A table of crystals with the fcc structure with their mean nearest-neighbour distance, elastic constant C12 and elastic constant C44

Using SIESTA 5.4.2 with PBE, the mean nearest-neighbour distance, elastic constant C12 and elastic constant C44 were calculated for each of 6 crystals with the fcc structure, and the table records the results.

\begin{tabular}{lrrr}
\hline
crystal & mean nearest-neighbour distance (Å) & C12 (GPa) & C44 (GPa) \\
\hline
Re & 2.771 & 290.6 & 226 \\
Zr & 3.208 & 83.0 & 50 \\
Cd & 3.171 & 37.7 & 3 \\
Mg & 3.194 & 30.7 & 25 \\
Sr & 4.109 & 24.0 & 17 \\
Li & 3.032 & 12.9 & 13 \\
\hline
\end{tabular}

When the crystals were compared by elastic constant C12 and by elastic constant C44, a higher elastic constant C12 was mostly matched by a higher elastic constant C44. This did not hold for Cd and Sr. Although the elastic constant C12 was higher for Cd (37.7 GPa) than for Sr (24.0 GPa), the elastic constant C44 of Cd (3 GPa) was lower than that of Sr (17 GPa). Reading down the column, we found the highest elastic constant C12 for Re (290.6 GPa) and the lowest elastic constant C12 for Li (12.9 GPa).